Ran 13 crystals that contain oxygen in Quantum ESPRESSO 7.5 with PBEsol. The table lists the resulting formation energy and band gap. The mean atomic mass column comes from the formula, not from the calculations.

| crystal | structure | mean atomic mass (u) | formation energy (eV/atom) | band gap (eV) |
|---|---|---|---|---|
| TaSbO | C2/m | 106.2 | -0.926 | 0.000 |
| GaCuSn2O6 | Pmm2 | 46.7 | -1.236 | 0.000 |
| ZrPtPb3O7 | I4mm | 85.0 | -1.474 | 0.000 |
| TiNbW2O8 | Pmmm | 53.0 | -2.365 | 0.000 |
| HfNb2O6 | P4_2/mnm | 51.1 | -2.884 | 0.000 |
| TiNbRu2O8 | P2/m | 39.2 | -1.958 | 0.000 |
| BaCa2Ta3O9 | P-3m1 | 60.3 | -2.903 | 0.000 |
| SrHf3O6 | P4/mmm | 71.9 | -2.754 | 0.000 |
| Na2TaO3 | C2/m | 45.8 | -2.212 | 0.588 |
| Nb2O5 | Pmm2 | 38.0 | -2.687 | 1.387 |
| MgZnSn2O6 | R3 | 42.3 | -1.884 | 1.971 |
| Sr2HfSnO6 | P4/mmm | 56.8 | -2.871 | 2.720 |
| LiAlSi2O6 | C2/c | 18.6 | -2.869 | 5.477 |

TaSbO has the highest formation energy in the table, -0.926 eV/atom. BaCa2Ta3O9 has the lowest, -2.903 eV/atom. No clear link between formation energy and band gap in this table. Sr2HfSnO6 and LiAlSi2O6 have nearly the same formation energy (-2.871 eV/atom and -2.869 eV/atom). Their band gaps differ clearly: 2.720 eV and 5.477 eV. The 3 crystals that contain hafnium average -2.836 eV/atom in formation energy. The others average -2.051 eV/atom.